Calculated data: density of states near the Fermi level and substitution energy of 16 point defects in crystals that contain carbon. Method: PBE. Program: unnamed code.

| crystal | crystal structure | defect | DOS within 0.4 eV of the Fermi level (states/eV per atom) | substitution energy (eV) |
|---|---|---|---|---|
| Ge2Sn3C | P3m1 | Sb-doped, cell of 24 atoms | 0.2 | 0.232 |
| Zr3CN2 | C2/m | Si-doped, cell of 24 atoms | 0.3 | 3.484 |
| HfTa2Nb2C5 | R3m | N-doped, cell of 30 atoms | 0.3 | -0.800 |
| Zr2Ta5C7 | R-3m | P-doped, cell of 42 atoms | 0.3 | 1.443 |
| Ta3AlC2 | P6_3/mmc | B-doped, cell of 48 atoms | 0.2 | 0.189 |
| NbMo2CN2 | P3m1 | P-doped, cell of 24 atoms | 0.4 | 1.028 |
| La2C3 | I-43d | N-doped, cell of 40 atoms | 0.6 | -1.212 |
| Si6GeC5 | Cm | S-doped, cell of 36 atoms | 0.1 | 1.169 |
| ZrHfCN | R3m | Ti-doped, cell of 28 atoms | 0.3 | 0.431 |
| Nb2CN | Imm2 | S-doped, cell of 32 atoms | 0.5 | 0.853 |
| Zr2NbMoC4 | C2/m | Si-doped, cell of 32 atoms | 0.4 | 1.954 |
| TaNbC | P2/m | Hf-doped, cell of 24 atoms | 0.4 | 0.037 |
| Hf2Ti4C3N3 | C2 | B-doped, cell of 36 atoms | 0.3 | 2.466 |
| Ti3WC4 | R-3m | Zr-doped, cell of 32 atoms | 0.3 | 0.502 |
| Si2GeSnC2 | P3m1 | B-doped, cell of 36 atoms | 0.1 | -0.322 |
| HfTa2C3 | Immm | N-doped, cell of 30 atoms | 0.3 | -0.931 |

In this table, substitution energy and density of states near the Fermi level show no clear relation. The highest substitution energy is that of Si-doped Zr3CN2, at 3.484 eV. The lowest substitution energy is that of N-doped La2C3, at -1.212 eV.

Defect energies are for neutral defects, with atoms exchanged with the pure elements.